## Sheets that contain tin: mean nearest-neighbour distance, electron affinity and band gap

Here are 18 sheets that contain tin. For each I give the mean nearest-neighbour distance, electron affinity and band gap as I calculated them at the r2SCAN+D3(BJ) level with VASP 6.6.1.

| crystal | form | mean nearest-neighbour distance (Å) | electron affinity (eV) | band gap (eV) |
|---|---|---|---|---|
| SnF4 | single layer | 1.950 | 6.27 | 4.95 |
| BaSnF4 | single layer | 2.323 | 1.34 | 4.58 |
| Sn3Se2S2O2 | single layer | 2.330 | 4.59 | 2.00 |
| PtSn2S6 | 2 layers | 2.464 | 4.87 | 1.72 |
| PtSnSe2S2 | 2 layers | 2.465 | 4.81 | 1.33 |
| Hf4TiSnS12 | single layer | 2.504 | 5.84 | 0.86 |
| HfSnS4 | 2 layers | 2.542 | 6.27 | 0.64 |
| ZrSnS4 | 3 layers | 2.554 | 6.37 | 0.53 |
| HfSn3S8 | single layer | 2.556 | 5.75 | 1.19 |
| ZrSn3S8 | 2 layers | 2.563 | 5.86 | 1.10 |
| SnS2 | parallel, S over S | 2.566 | 5.19 | 1.88 |
| ZrPtSn2Se8 | 2 layers | 2.581 | 5.43 | 0.66 |
| GeSnSe4 | single layer | 2.597 | 5.58 | 0.50 |
| ZrTi2Sn2Se10 | 2 layers | 2.609 | 5.48 | 0.41 |
| TiSn2Se6 | 2 layers | 2.632 | 5.72 | 0.28 |
| GeSn3Se8 | single layer | 2.646 | 5.45 | 0.73 |
| HfSn2Se5S | 2 layers | 2.650 | 5.55 | 0.72 |
| SnSe2 | parallel, Se over Se | 2.711 | 5.27 | 1.04 |

There is a loose tendency for crystals with a larger band gap to have a smaller mean nearest-neighbour distance. SnSe2 and ZrSnS4 don't fit the trend. Although SnSe2 has the larger band gap (1.04 eV versus 0.53 eV), its mean nearest-neighbour distance is larger: 2.711 Å against 2.554 Å. I get the largest mean nearest-neighbour distance for SnSe2 (2.711 Å) and the smallest mean nearest-neighbour distance for SnF4 (1.950 Å).